Calculated electron affinity, ionisation energy, mean nearest-neighbour distance and minimum direct gap of films with (100) faces

For 10 films with (100) faces we give the electron affinity, ionisation energy, mean nearest-neighbour distance and minimum direct gap. All values were computed with r2SCAN+D3(BJ) using the unnamed plane-wave code.

\begin{tabular}{lrrrrrr}
\hline
crystal & crystal structure & film & electron affinity (eV) & ionisation energy (eV) & mean nearest-neighbour distance (Å) & minimum direct gap (eV) \\
\hline
ThGeO4(100) & I4\_1/amd & 10.9 Å & 2.9 & 7.289 & 1.8468 & 4.4 \\
ZrHfO4(100) & Pmmn & 7.2 Å & 2.0 & 6.109 & 2.0126 & 4.1 \\
LaSbO4(100) & Pbcn & 8.1 Å & 3.7 & 6.866 & 2.0144 & 3.2 \\
LaScO3(100) & Pnma & 11.5 Å & 1.8 & 5.837 & 2.1190 & 4.2 \\
Sc4Se2SO3(100) & C2 & 4.4 Å & 3.5 & 5.601 & 2.1673 & 2.1 \\
ZnP2(100) & Pna2\_1 & 9.2 Å & 3.6 & 5.135 & 2.2187 & 1.9 \\
AlGa2P3(100) & Imm2 & 11.7 Å & 4.2 & 5.690 & 2.3321 & 1.8 \\
Zn2GeSnAs4(100) & I-4 & 5.7 Å & 4.9 & 5.111 & 2.4299 & 0.2 \\
Ag2SnSeS2(100) & Cmc2\_1 & 18.3 Å & 4.6 & 5.496 & 2.4399 & 0.9 \\
MgZnHgTe3(100) & Imm2 & 11.2 Å & 3.8 & 5.411 & 2.6946 & 1.6 \\
\hline
\end{tabular}

Where the electron affinity is larger, the minimum direct gap is mostly smaller. The tendency does not hold for ThGeO4(100) and ZrHfO4(100). Although ThGeO4(100) has the larger electron affinity of the two (2.9 eV, 2.0 eV), its minimum direct gap of 4.4 eV is larger than the 4.1 eV of ZrHfO4(100). Zn2GeSnAs4(100) has the largest electron affinity in the table (4.9 eV) and LaScO3(100) the smallest (1.8 eV).